Table of distance to the site's neighbours and change in volume per atom: point defects in crystals that contain titanium

We calculated the distance to the site's neighbours and change in volume per atom of 12 point defects in crystals that contain titanium with PBEsol, using VASP 6.6.1. The results are collected in the table.

```
crystal     crystal structure                                         defect  mean distance to neighbours (Å)  change in volume (%)
Ti4Bi2O11                C2/m                                        9.09% P                             2.64                  12.0
BaTiO3                   Amm2                                        8.33% H                             2.12                  -1.0
TiNbAlC                 P-3m1                     Hf-doped, cell of 32 atoms                             2.20                   1.2
TiCrCN                    R3m  25% W, +2% biaxial strain in the (0001) plane                             2.13                   0.7
HfTi3O8                  C2/m                                       8.33% Ga                             1.99                   0.1
TiAl4Cu                I4/mmm                     Au-doped, cell of 24 atoms                             2.70                   1.6
Ba2TiSnO6                Amm2                                        16.7% F                             2.24                   4.7
TiSi                     Cmmm                                         25% Nb                             2.75                   2.5
HfTiAl4O10               Amm2                                           5% N                             2.09                   0.3
PbTiO3                   P4mm                                       8.33% Cl                             2.38                   9.2
MgTiO3                    R-3                     Cu-doped, cell of 40 atoms                             2.09                  -0.2
Hf2Ti3N5                 C2/m                                         25% Zr                             2.22                   0.4
```

If one sorts the crystals by distance to the site's neighbours, the change in volume per atom mostly increases along with it: a larger distance to the site's neighbours tends to come with a larger change in volume per atom. One exception is BaTiO3 with 8.33% H. Its distance to the site's neighbours is larger than that of HfTi3O8 with 8.33% Ga (2.12 Å against 1.99 Å), and still its change in volume per atom, at -1.0 %, is smaller than that of HfTi3O8 with 8.33% Ga, at 0.1 %. Averaged over the 3 crystals that contain hafnium, the distance to the site's neighbours is 2.10 Å. The remaining crystals give a mean of 2.36 Å. No crystal in the table exceeds the distance to the site's neighbours of TiSi with 25% Nb, which is 2.75 Å, and none falls below that of HfTi3O8 with 8.33% Ga, which is 1.99 Å.